# Results for entropy at 298 K and heat capacity at 300 K of elemental crystals

For 8 elemental crystals, the entropy at 298 K and heat capacity at 300 K were calculated with PBEsol using VASP, and the values are given below.

\begin{tabular}{lrrr}
\hline
crystal & structure & entropy at 298 K (J/(K·mol of atoms)) & isobaric heat capacity at 300 K (J/(K·mol of atoms)) \\
\hline
Pb & hcp & 63 & 26.7 \\
In & Cmce & 52 & 25.5 \\
Ag & P6\_3/mmc & 42 & 25.4 \\
Cu & P6\_3/mmc & 32 & 24.3 \\
Ge & diamond & 32 & 23.2 \\
Ge & Cmcm & 34 & 23.2 \\
Si & P6\_3/mmc & 20 & 20.0 \\
Si & diamond & 20 & 20.0 \\
\hline
\end{tabular}

A tendency is seen for the heat capacity at 300 K to rise with the entropy at 298 K: a higher entropy at 298 K mostly goes with a higher heat capacity at 300 K. One exception is given by Ge (Cmcm), whose entropy at 298 K (34 J/(K·mol of atoms)) is higher than that of Cu (32 J/(K·mol of atoms)) while its heat capacity at 300 K (23.2 J/(K·mol of atoms)) is lower than that of Cu (24.3 J/(K·mol of atoms)).